Table of formation energy, density and volume per atom for crystals of two elements

With SevenNet-l3i5 in SevenNet, the formation energy, density and volume per atom were calculated for 13 crystals of two elements, and the table collects the results. Unlike the other columns, the mean atomic mass is fixed by the formula alone.

| crystal | formation energy (eV/atom) | mean atomic mass (u) | density (g/cm³) | volume per atom (Å³) |
|---|---|---|---|---|
| Al2O3 (Ia-3) | -2.99 | 20.39 | 3.7 | 9.05 |
| LiNi (CsCl type) | 0.11 | 32.82 | 5.1 | 10.74 |
| FeNi3 (Pmmn) | -0.09 | 57.98 | 8.8 | 10.91 |
| ZrO2 (Pbca) | -3.34 | 41.07 | 5.6 | 12.24 |
| PdN2 (I4_1/amd) | 1.82 | 44.81 | 5.6 | 13.28 |
| WP (I4_1md) | -0.44 | 107.41 | 12.4 | 14.39 |
| IrW (Pmma) | -0.32 | 188.03 | 20.5 | 15.22 |
| Hf3N4 (I-43d) | -1.53 | 84.50 | 9.0 | 15.67 |
| SnC (wurtzite) | 0.74 | 65.36 | 6.7 | 16.24 |
| ZrRu (CsCl type) | -0.66 | 96.15 | 9.0 | 17.67 |
| GeSn (P2) | 0.15 | 95.67 | 6.7 | 23.86 |
| Zn3Bi2 (Pn-3m) | 0.19 | 122.82 | 7.1 | 28.89 |
| CdSb (Pbca) | -0.05 | 117.09 | 6.4 | 30.40 |

The volume per atom ranges from 9.05 Å³ for Al2O3 to 30.40 Å³ for CdSb. The mean atomic mass and the volume per atom tend to increase together across the table. The tendency does not hold for IrW and GeSn: the mean atomic mass of IrW is higher (188.03 u against 95.67 u), but its volume per atom, 15.22 Å³, is smaller than that of GeSn, 23.86 Å³.